This report covers 12 films that contain silicon. Their mean nearest-neighbour distance and surface energy were obtained from SevenNet-l3i5 calculations carried out in SevenNet and are given in the following table.

```
crystal            crystal structure    film  mean nearest-neighbour distance (Å)  surface energy (J/m²)
ZrNiSi2(100)                  Pmn2_1   7.7 Å                                 2.43                  1.320
Si3N4(0001)                   P6_3/m   5.8 Å                                 1.66                  2.616
Ni2Pt2SiGe(11-20)               P3m1   5.9 Å                                 2.33                  1.418
Zr2SiGe(010)                  P2_1/m   7.7 Å                                 2.61                  1.512
NiSi(100)                       Pnma   7.6 Å                                 2.30                  1.899
SrZnAlSi2(11-20)                P3m1   8.3 Å                                 2.61                  0.838
CrWSi4(100)                     C2/m  11.5 Å                                 2.54                  1.503
WMoSi4(010)                     Cmmm  11.7 Å                                 2.63                  1.735
WSiGe(110)                      I4mm   7.0 Å                                 2.57                  1.535
WSi2(001)                     I4/mmm  11.7 Å                                 2.64                  1.835
Fe3Si(110)                     Fm-3m   7.9 Å                                 2.40                  1.412
LaFeSi(100)                   P4/nmm   6.1 Å                                 2.44                  1.038
```

The values of surface energy are bounded by those of Si3N4(0001) and SrZnAlSi2(11-20), at 2.616 J/m² and 0.838 J/m² respectively. The values of mean nearest-neighbour distance and surface energy do not appear to be related in any systematic way here.